Below are band gap and ionisation energy of 15 films with (010) faces, calculated with PBE using CP2K 2026.2. Relaxation was done separately, with PBEsol.

| crystal | crystal structure | film | band gap (eV) | ionisation energy (eV) |
|---|---|---|---|---|
| Ge2N2O(010) | Cc | 8.1 Å | 1.757 | 6.61 |
| ScGe2SbTe5(010) | Cm | 8.9 Å | 0.252 | 4.70 |
| Si6Ge3C(010) | Cm | 3.8 Å | 0.730 | 5.03 |
| HfTiO4(010) | P2_1/m | 7.7 Å | 3.888 | 7.42 |
| MgZn2Te2Se(010) | Imm2 | 4.3 Å | 1.827 | 5.42 |
| AlGaInAs3(010) | Imm2 | 8.2 Å | 1.020 | 4.88 |
| TaVCdO6(010) | Cm | 7.4 Å | 2.410 | 6.82 |
| V2O5(010) | Pmmn | 17.5 Å | 1.062 | 6.61 |
| ZrTiS4(010) | P2_1/m | 3.7 Å | 1.383 | 6.43 |
| Mg2SnO4(010) | Pbam | 14.7 Å | 2.928 | 6.83 |
| Sc3In2N5(010) | Immm | 4.6 Å | 1.154 | 4.13 |
| CaSc2ZrO6(010) | P2_1/c | 7.7 Å | 3.693 | 6.23 |
| Sc2GeTe2Se2(010) | Imm2 | 8.5 Å | 0.563 | 4.71 |
| Al2GaSb3(010) | Cm | 19.6 Å | 0.568 | 4.64 |
| TaAlO4(010) | Pbcn | 11.3 Å | 3.368 | 7.01 |

HfTiO4(010) tops the table in ionisation energy with 7.42 eV, while Sc3In2N5(010) sits at the bottom with 4.13 eV. Where the ionisation energy is higher, the band gap is mostly larger as well. V2O5(010) breaks the pattern relative to MgZn2Te2Se(010), with a higher ionisation energy (6.61 eV vs 5.42 eV) but a smaller band gap (1.062 eV vs 1.827 eV). Sc3In2N5(010) and Si6Ge3C(010) go against the trend too. The ionisation energy is higher for Si6Ge3C(010) (5.03 eV against 4.13 eV), but the band gap of Si6Ge3C(010) is smaller (0.730 eV against 1.154 eV). The 7 crystals that contain oxygen have a mean ionisation energy of 6.79 eV, the others 4.99 eV.